Calculated density and volume per atom of crystals of space group P6/mmm

We begin with a table of 15 crystals of space group P6/mmm and their density and volume per atom. The values come from calculations with PBE, carried out in VASP 6.6.1. The mean atomic mass follows from the formula alone, so it is not among the calculated results.

```
crystal,density (g/cm³),mean atomic mass (u),volume per atom (Å³)
Mo2Te,8.6,106.5,20.46
Nb2Cu,8.3,83.1,16.56
AlGa3Sb2,3.7,79.9,35.46
Sc3Ta,4.6,79.0,28.62
Ag2SiAs2,4.5,78.7,29.22
Y3NbO,4.3,75.1,28.68
Ru2SiGe3,7.2,74.7,17.12
Mo3H,7.9,72.2,15.21
ZnCdSe4S2,3.6,69.7,32.15
Be3GaSb3,2.8,66.0,38.96
AgSi2As3,5.1,64.8,21.28
Ge3Cl2,3.4,57.8,27.93
YSi2,4.2,48.4,19.21
Cr3B4,3.1,28.5,15.27
BaH4,3.1,28.3,14.92
```

Crystals with a higher mean atomic mass tend to have a higher density as well. The tendency is not without exceptions. Compare AlGa3Sb2 with Mo3H: the mean atomic mass of AlGa3Sb2, 79.9 u, is higher than the 72.2 u of Mo3H, and yet the density of AlGa3Sb2, 3.7 g/cm³, is lower than that of Mo3H, 7.9 g/cm³. AlGa3Sb2 has heavier atoms than Mo3H, yet it is less dense. This follows from the room its atoms occupy, 35.46 Å³ per atom against 15.21 Å³, since density is the mean atomic mass divided by the volume per atom. Y3NbO and Ru2SiGe3 have nearly the same mean atomic mass (75.1 u and 74.7 u), but clearly different densities: 4.3 g/cm³ and 7.2 g/cm³. The density of Mo2Te, 8.6 g/cm³, is the highest in the table, while that of Be3GaSb3, 2.8 g/cm³, is the lowest.